The table lists the band gap, volume per atom and density of 15 crystals of space group P2_1/c, calculated with PBE+D3(BJ) in GPAW. No calculation is needed for the mean atomic mass, which follows from the formula.

| crystal | band gap (eV) | volume per atom (Å³) | density (g/cm³) | mean atomic mass (u) |
|---|---|---|---|---|
| AlH3O3 | 5.64 | 7.27 | 2.54 | 11 |
| NaBH4O4 | 5.17 | 8.61 | 1.96 | 10 |
| SbOF | 2.98 | 15.49 | 5.60 | 52 |
| BiBr3 | 2.66 | 35.62 | 5.23 | 112 |
| As2S3 | 1.53 | 21.80 | 3.75 | 49 |
| SbTeI | 0.85 | 36.21 | 5.75 | 125 |
| CrF2 | 0.79 | 13.22 | 3.77 | 30 |
| CuTe2I | 0.72 | 29.48 | 6.28 | 111 |
| CuTe2Br | 0.65 | 27.49 | 6.02 | 100 |
| ZrS2 | 0.60 | 19.64 | 4.38 | 52 |
| CuTe2Cl | 0.49 | 25.99 | 5.66 | 89 |
| CuIrAs2I2 | 0.00 | 21.44 | 8.51 | 110 |
| CuAgF4 | 0.00 | 13.16 | 5.20 | 41 |
| BiSe | 0.00 | 29.62 | 8.07 | 144 |
| Au3F8 | 0.00 | 15.50 | 7.24 | 68 |

The band gap increases steadily in the series CuTe2Cl 0.49 eV, CuTe2Br 0.65 eV, CuTe2I 0.72 eV. The density and the band gap tend to move in opposite directions: a higher density usually goes with a smaller band gap. CuTe2I departs from this pattern relative to CuAgF4. Its density is higher, 6.28 g/cm³ against 5.20 g/cm³, while its band gap is larger, 0.72 eV against 0.00 eV.

Band gaps from PBE+D3(BJ) are usually smaller than measured values.